## Calculated work function, mean nearest-neighbour distance and maximum atomic spin moment for single layers

Calculated values of work function, mean nearest-neighbour distance and maximum atomic spin moment follow for 6 single layers. Method: LDA. Program: VASP.

| crystal | work function (eV) | mean nearest-neighbour distance (Å) | max. spin moment of an atom (μB) |
|---|---|---|---|
| CrTe2 | 5.13 | 2.63 | 2.491 |
| TiBr3 | 5.00 | 2.53 | 0.832 |
| VSe2 | 5.27 | 2.44 | 0.225 |
| MnS2 | 5.84 | 2.27 | 2.289 |
| MnPS3 | 4.64 | 2.12 | 1.793 |
| NiC2S2N2 | 5.22 | 1.40 | 0.956 |

The mean nearest-neighbour distance ranges from 1.40 Å for NiC2S2N2 to 2.63 Å for CrTe2. There is no clear trend between the maximum atomic spin moment and the mean nearest-neighbour distance here.